For 13 crystals with the cubic perovskite structure, the table gives the lattice parameter a, Young's modulus and minimum optical phonon frequency as calculated with PET-OMat-S in UPET.

| crystal | a (Å) | Young's modulus (GPa) | min. optical phonon at Γ (cm⁻¹) |
|---|---|---|---|
| TlGeI3 | 5.923 | 25.8 | -86.2 |
| FeBiTe3 | 5.118 | 22.0 | -101.8 |
| YTiS3 | 4.671 | 73.2 | -136.6 |
| YMnS3 | 4.592 | 67.8 | -167.1 |
| PrFeS3 | 4.557 | 61.4 | -133.8 |
| PbZrO3 | 4.187 | 199.9 | -128.4 |
| SnPbO3 | 4.127 | 200.6 | -114.1 |
| NbPbO3 | 4.110 | 163.1 | 35.5 |
| BaTiO3 | 4.033 | 256.4 | -254.5 |
| SrAuH3 | 3.965 | 63.7 | 82.2 |
| TiBiO3 | 3.965 | 156.4 | -86.1 |
| NdNiO3 | 3.821 | 235.0 | 46.9 |
| VAlO3 | 3.641 | 235.3 | -275.0 |

Of all the crystals listed, BaTiO3 has the highest Young's modulus (256.4 GPa) and FeBiTe3 the lowest (22.0 GPa). On the whole, the lattice parameter a is smaller where the Young's modulus is higher. Against this tendency, PbZrO3 has a higher Young's modulus than SrAuH3 (199.9 GPa against 63.7 GPa) and still a larger lattice parameter a (4.187 Å against 3.965 Å). Compare SnPbO3 and TiBiO3 as well. The Young's modulus of SnPbO3 (200.6 GPa) is higher than that of TiBiO3 (156.4 GPa), while the lattice parameter a of SnPbO3 is larger, with 4.127 Å against 3.965 Å.

When reading the phonon frequencies below, treat any negative value as an imaginary frequency. Such a frequency shows that the structure is not stable in this form.